Table of density and mean nearest-neighbour distance for crystals that contain tantalum

Listed here are 11 crystals that contain tantalum with their density and mean nearest-neighbour distance, calculated at the r2SCAN+D3(BJ) level using VASP. The mean atomic mass is fixed by the formula of each crystal and is therefore not a calculated result.

```
crystal	structure	mean atomic mass (u)	density (g/cm³)	mean nearest-neighbour distance (Å)
TaSnS4	P3m1	71	5.6	2.51
TaWTe2Se2	P3m1	130	9.0	2.63
TaMo3S8	P-6m2	60	5.5	2.42
TaMo3S8	Pmm2	60	5.5	2.41
Zr2HfTaSe8	C2/m	98	6.7	2.65
TaWMo2Se8	Pmm2	99	7.9	2.54
TaMo3Se8	P-6m2	92	7.3	2.54
Ta2PdSe6	C2/m	105	7.8	2.53
TaS2	Pa-3	82	7.4	2.47
TaTeS	R3m	114	8.2	2.58
TaNb2ReS8	P2/m	67	5.9	2.44
```

The mean nearest-neighbour distance is largest for Zr2HfTaSe8 and smallest for TaMo3S8 (Pmm2), with values of 2.65 Å and 2.41 Å. Crystals with a higher mean atomic mass mostly have a larger mean nearest-neighbour distance as well. Compared with Zr2HfTaSe8, Ta2PdSe6 has a higher mean atomic mass, 105 u against 98 u. Its mean nearest-neighbour distance, however, is smaller: 2.53 Å for Ta2PdSe6 and 2.65 Å for Zr2HfTaSe8.